The table lists the mean nearest-neighbour distance, ionisation energy and electron affinity of 7 sheets that contain titanium, calculated with r2SCAN+rVV10 in the unnamed code.

```
crystal            form  mean nearest-neighbour distance (Å)  ionisation energy (eV)  electron affinity (eV)
HfTi2Se6   single layer                               2.5743                    5.48                     5.4
TiSnS4         2 layers                               2.4685                    6.75                     6.5
HfTiVS6    single layer                               2.3990                    6.15                     6.1
MgTiO3     single layer                               1.9082                    5.40                     1.4
ZrTiSnSe6  single layer                               2.6037                    5.99                     5.5
ZrTiSnS6   single layer                               2.4718                    6.76                     5.7
TiGeO3     single layer                               1.9128                    6.09                     4.1
```

On the whole, the ionisation energy rises with the electron affinity. For HfTi2Se6 and TiGeO3 the order is different: HfTi2Se6 has the larger electron affinity (5.4 eV versus 4.1 eV), while its ionisation energy (5.48 eV) is lower than that of TiGeO3 (6.09 eV). The mean electron affinity is 6.1 eV over the 3 crystals that contain sulfur and 4.1 eV over the remainder.